## Calculated density and formation energy for crystals of three elements

Each row gives one of 14 crystals of three elements, with the density and formation energy calculated with LDA in SIESTA 5.4.2.

<table>
<tr><th>crystal</th><th>structure</th><th>density (g/cm³)</th><th>formation energy (eV/atom)</th></tr>
<tr><td>ZrHf3N4</td><td>C2/m</td><td>12.6</td><td>-2.422</td></tr>
<tr><td>WSiO4</td><td>Pnna</td><td>6.2</td><td>-2.330</td></tr>
<tr><td>Li2BrCl</td><td>Pmc2_1</td><td>2.5</td><td>-1.963</td></tr>
<tr><td>Sc2InN3</td><td>P2_1/m</td><td>6.0</td><td>-1.756</td></tr>
<tr><td>Al3SbN2</td><td>P3m1</td><td>4.3</td><td>-1.062</td></tr>
<tr><td>TiSnS4</td><td>Imma</td><td>3.9</td><td>-1.003</td></tr>
<tr><td>TiAlPt2</td><td>P4mm</td><td>12.8</td><td>-0.851</td></tr>
<tr><td>LiInTe2</td><td>P3m1</td><td>5.0</td><td>-0.522</td></tr>
<tr><td>Co3RuSi8</td><td>Pmmm</td><td>5.4</td><td>-0.511</td></tr>
<tr><td>Ga2PN</td><td>Cm</td><td>5.1</td><td>-0.491</td></tr>
<tr><td>Pb2SeO</td><td>P-4m2</td><td>9.2</td><td>-0.454</td></tr>
<tr><td>FeCo2Ni</td><td>P4/mmm</td><td>9.5</td><td>-0.018</td></tr>
<tr><td>Si2Ge3Pb</td><td>I-4m2</td><td>5.5</td><td>0.167</td></tr>
<tr><td>Al2SbP</td><td>P-6m2</td><td>3.6</td><td>0.315</td></tr>
</table>

No clear link between the density and the formation energy appears in these data. For ZrHf3N4 and TiAlPt2, the density is close, at 12.6 g/cm³ and 12.8 g/cm³. The formation energy, at -2.422 eV/atom and -0.851 eV/atom, is not.